Using VASP 6.6.1 at the r2SCAN+D3(BJ) level, we obtained the change in volume per atom, distance to the site's neighbours and density of states near the Fermi level of 9 point defects in crystals that contain hafnium, as listed below.

```
crystal      crystal structure                      defect  change in volume (%)  mean distance to neighbours (Å)  DOS within 0.4 eV of the Fermi level (states/eV per atom)
ZrHf2Te3Se3               P3m1                    16.7% Cl                -2.706                            2.690                                                       0.24
HfTaTe2S2                 P3m1                      25% Br                -2.150                            2.741                                                       0.44
Hf3Te2                  I4/mmm                    16.7% Ti                -1.980                            3.046                                                       0.57
HfWTe2Se2                P-6m2  As-doped, cell of 24 atoms                -1.865                            2.592                                                       0.36
HfWS4                    P-6m2                       25% P                -1.837                            2.705                                                       0.24
ZrHfTi2Se8                P3m1                     4.17% P                -1.326                            2.431                                                       0.19
ZrHfTe2Se2                P3m1                      25% Bi                -0.518                            3.149                                                       0.23
HfTiTe2Se2                P3m1  Ga-doped, cell of 24 atoms                 1.337                            2.724                                                       0.22
HfTe2                CdI2 type  La-doped, cell of 27 atoms                 3.297                            3.113                                                       0.20
```

With few exceptions, the density of states near the Fermi level is lower where the change in volume per atom is larger. Exceptions do occur. Hf3Te2 with 16.7% Ti has a larger change in volume per atom than ZrHf2Te3Se3 with 16.7% Cl (-1.980 % against -2.706 %), yet its density of states near the Fermi level is higher (0.57 states/eV per atom against 0.24 states/eV per atom). For the 3 entries that contain zirconium, the mean density of states near the Fermi level is 0.22 states/eV per atom, against 0.34 states/eV per atom for the others.